Calculated maximum gap near the Fermi level and maximum shift of a host atom of point defects in crystals that contain nitrogen

The table below gives the maximum gap near the Fermi level and maximum shift of a host atom of 6 point defects in crystals that contain nitrogen, as calculated with PBE in GPAW.

```
crystal   crystal structure                                             defect  max. gap near the Fermi level (eV)  max. shift of a host atom (Å)
Si3Ge3N8                 Pm          N vacancy (site 5 of 8), cell of 27 atoms                                 1.2                          0.856
Al3InN4               P-43m                   O interstitial, cell of 33 atoms                                 1.8                          0.663
SiGe5N8                 I-4                   N interstitial, cell of 29 atoms                                 0.2                          0.456
Si3N4                 I-43d                       Si vacancy, cell of 27 atoms                                 3.3                          0.158
ScAl7N8                  Pm  Sc-on-Al antisite (site 4 of 7), cell of 32 atoms                                 3.8                          0.131
Si2GeN4                  Cc                       Ge vacancy, cell of 27 atoms                                 2.5                          0.100
```

The maximum gap near the Fermi level and the maximum shift of a host atom broadly run in opposite directions: the crystals with a larger maximum gap near the Fermi level mostly have a smaller maximum shift of a host atom. This does not hold for the N vacancy in Si3Ge3N8 and the N interstitial in SiGe5N8. The maximum gap near the Fermi level of the N vacancy in Si3Ge3N8 is larger (1.2 eV against 0.2 eV), but its maximum shift of a host atom is larger, at 0.856 Å against 0.456 Å. A mean maximum gap near the Fermi level of 1.3 eV is found for the 3 crystals that contain germanium, compared with 3.0 eV for the rest.